Calculated minimum direct gaps of crystals of four elements

The following table contains the minimum direct gaps of 15 crystals of four elements. None of the values are measured. They were obtained from calculations with PBE in GPAW. The crystal structures were relaxed beforehand with a different method, r2SCAN. The mean atomic mass is not a result of the calculations. It follows directly from the chemical formula.

```
crystal	mean atomic mass (u)	minimum direct gap (eV)
SnPb2Te2Se (Imm2)	145	0.2
Sc2GeTe3Se (Imm2)	89	0.4
Al2InSb2As (Cm)	81	0.5
Pb2CBr2O3 (P4/mbm)	79	2.7
AlInSbP (R3m)	74	0.2
HfTiPt2S8 (C2/m)	73	0.7
AlGaInAs3 (P3m1)	73	0.2
NbInPb2O6 (P4/mmm)	72	1.7
Sr2HfSnO6 (C2/m)	57	4.3
ZrHfGe2O6 (P4mm)	51	1.9
Ba2SrTi3O9 (Amm2)	43	2.4
HfTi2GeO8 (P2)	40	2.7
Zr2TiGeO8 (Cm)	36	3.0
Ca2TiSnO6 (P4/mmm)	34	2.5
Zn2Al3InO8 (R-3m)	32	3.0
```

Averaged over the 9 crystals that contain oxygen, the minimum direct gap is 2.7 eV. For the remaining crystals the mean is 0.4 eV. In general, the minimum direct gap is smaller where the mean atomic mass is higher, with some exceptions. A case that does not fit is that of Sr2HfSnO6 and Ca2TiSnO6. The mean atomic mass is 57 u for Sr2HfSnO6 and 34 u for Ca2TiSnO6, and the minimum direct gap is 4.3 eV and 2.5 eV, so the crystal with the higher mean atomic mass here has the larger minimum direct gap.